Crystals of space group Pm that contain sulfur compared by shear modulus and lattice parameter b

The table below lists the shear modulus and lattice parameter b of 8 crystals of space group Pm that contain sulfur, all calculated with PBEsol in GPAW.

```
crystal      shear modulus (GPa)  b (Å)
Cd3HgTe3S                     14   4.47
Cd4TeSe2S                     16   4.32
Zn2Cd2Se3S                    21   4.08
Al2In2SeS3                    22   3.80
AlGaIn2SeS3                   23   3.82
GeSnS2                        26   3.84
K2Y2S3O                       28   3.84
K2Y2SO3                       36   3.56
```

Looking down the shear modulus column, the largest value belongs to K2Y2SO3 (36 GPa) and the smallest to Cd3HgTe3S (14 GPa). The lattice parameter b and the shear modulus mostly pull in opposite directions here: a larger lattice parameter b usually comes with a lower shear modulus. K2Y2S3O goes against this: its lattice parameter b is larger than that of Al2In2SeS3 (3.84 Å against 3.80 Å), yet its shear modulus is higher (28 GPa against 22 GPa). Taking the 3 crystals that contain cadmium on their own, their shear modulus averages 17 GPa. For the remaining crystals the mean is 27 GPa.